Point defects in crystals that contain arsenic and their defect formation energy and maximum gap near the Fermi level

For 11 point defects in crystals that contain arsenic, we calculated the defect formation energy and maximum gap near the Fermi level with PBE as implemented in GPAW.

```
crystal      crystal structure                                                    defect  defect formation energy (eV)  max. gap near the Fermi level (eV)
Al2AsP                     R3m                        P-on-As antisite, cell of 52 atoms                        −0.336                                 1.4
Cu6As2P3Br3                 R3         Br-on-As antisite (site 2 of 2), cell of 28 atoms                         0.588                                 0.6
Ga2InAs3                  Imm2      As vacancy (next to 2 Ga and 2 In), cell of 29 atoms                         2.401                                 0.5
Al3SbAs2                  P3m1         Al-on-As antisite (site 4 of 4), cell of 36 atoms                         3.202                                 0.3
AlAs               zinc blende                         Li interstitial, cell of 33 atoms                         0.523                                 1.4
Al3GaB2As6                  Cm                         Ga interstitial, cell of 37 atoms                         1.929                                 0.4
BAs                zinc blende                        B-on-As antisite, cell of 54 atoms                         2.411                                 1.1
GaAlAs2                  P-4m2                       Al-on-Ga antisite, cell of 64 atoms                        −0.286                                 0.9
Al7As3P4                   R3m                As vacancy (site 3 of 3), cell of 41 atoms                         3.716                                 0.6
GeAsSe                       –  Se-on-Ge antisite (site 1 of 2), sheet, cell of 24 atoms                         1.915                                 0.8
AlGa5As6                    R3         Al-on-As antisite (site 3 of 4), cell of 48 atoms                         2.805                                 0.3
```

- A higher defect formation energy generally goes with a smaller maximum gap near the Fermi level, although not in every case.
- A departure from this pattern appears for the B-on-As antisite in BAs and the Br-on-As antisite in Cu6As2P3Br3. The defect formation energy is higher for the B-on-As antisite in BAs (2.411 eV) than for the Br-on-As antisite in Cu6As2P3Br3 (0.588 eV), yet the maximum gap near the Fermi level is larger for the B-on-As antisite in BAs (1.1 eV) than for the Br-on-As antisite in Cu6As2P3Br3 (0.6 eV).
- Another counterexample is the As vacancy in Al7As3P4. Although its defect formation energy (3.716 eV) is higher than that of the Ga interstitial in Al3GaB2As6 (1.929 eV), its maximum gap near the Fermi level (0.6 eV) is larger than that of the Ga interstitial in Al3GaB2As6 (0.4 eV).
- The defect formation energy is almost equal for the As vacancy in Ga2InAs3 (2.401 eV) and the B-on-As antisite in BAs (2.411 eV), whereas the maximum gap near the Fermi level is 0.5 eV and 1.1 eV, respectively.

The defects considered are neutral. Defect energies are given for atoms exchanged with the pure elements.